Calculated values of transverse speed of sound, Young's modulus and mean nearest-neighbour distance for 14 crystals of three elements are collected in the table. The calculations used WC in SIESTA 5.4.2.

```
crystal   structure  transverse speed of sound (km/s)  Young's modulus (GPa)  mean nearest-neighbour distance (Å)
NbWSi         P-62m                               3.3                 312.76                                 2.56
AlCuSn         Ima2                               2.3                  90.65                                 2.65
Pb4Se3S       Pm-3m                               2.0                  78.24                                 3.05
Li8SeS3       Pm-3m                               3.9                  69.99                                 2.50
Li8Se3S       Pm-3m                               3.2                  63.51                                 2.54
BaCu2Se2     I4/mmm                               1.8                  60.27                                 2.68
PtTeS         F-43m                               1.6                  55.91                                 2.50
ZnCdO2           Cm                               1.7                  52.16                                 2.03
Hg2TeSe         R3m                               1.3                  37.28                                 2.71
Cd3HgSe4      P-43m                               1.4                  35.09                                 2.65
LiAg2Br3       Cmmm                               1.5                  34.45                                 2.81
Li2PbO2        C2/c                               1.5                  33.15                                 1.93
CdHg3Se4      P-43m                               1.3                  32.53                                 2.66
Tl2BrCl        R-3m                               1.1                  21.94                                 3.20
```

On the whole, the crystals with a higher transverse speed of sound are also those with a higher Young's modulus, with some exceptions. Li2PbO2 runs against this: its transverse speed of sound is higher than that of Hg2TeSe (1.5 km/s against 1.3 km/s), yet its Young's modulus, 33.15 GPa, is lower than the 37.28 GPa of Hg2TeSe. With 3.9 km/s, Li8SeS3 has the highest transverse speed of sound in the table, while Tl2BrCl has the lowest, 1.1 km/s.